Surface energy and mean nearest-neighbour distance of films that contain silicon

So what's in the table: 12 films that contain silicon, with surface energy and mean nearest-neighbour distance for each, worked out using SevenNet-0 in SevenNet 0.13.0.

\begin{tabular}{lrrrr}
\hline
crystal & crystal structure & film & surface energy (J/m²) & mean nearest-neighbour distance (Å) \\
\hline
Al2Si2O7(001) & C2/c & 13.2 Å & 1.311 & 1.6504 \\
SiC(010) & Cm & 4.4 Å & 0.662 & 1.7179 \\
SiO2(110) & rutile & 9.0 Å & 1.247 & 1.7503 \\
TiSiO4(010) & Cmmm & 9.5 Å & 0.969 & 1.8272 \\
HfSi4C5(100) & I-4 & 10.6 Å & 3.360 & 1.8859 \\
CdSiSbN(11-20) & P3m1 & 3.9 Å & 0.260 & 1.9705 \\
CoCuSi2(100) & Pmn2\_1 & 3.4 Å & 1.231 & 2.2347 \\
PdSi(110) & P4/nmm & 9.6 Å & 0.512 & 2.4556 \\
LaCoSi(100) & P4/nmm & 6.1 Å & 0.997 & 2.4706 \\
HfTiSi2(010) & P2\_1/m & 5.5 Å & 1.858 & 2.5245 \\
LaIrSi3(100) & I4mm & 4.3 Å & 1.045 & 2.5551 \\
Zr2SiGe(010) & Pmn2\_1 & 14.0 Å & 1.837 & 2.6653 \\
\hline
\end{tabular}

Zr2SiGe(010) has the largest mean nearest-neighbour distance here, 2.6653 Å. At the other end is Al2Si2O7(001), with 1.6504 Å. Between surface energy and mean nearest-neighbour distance there's no clear relation in this table. SiO2(110) and CoCuSi2(100) show that matching surface energy doesn't mean matching mean nearest-neighbour distance: 1.247 J/m² and 1.231 J/m² for surface energy, but 1.7503 Å and 2.2347 Å for mean nearest-neighbour distance.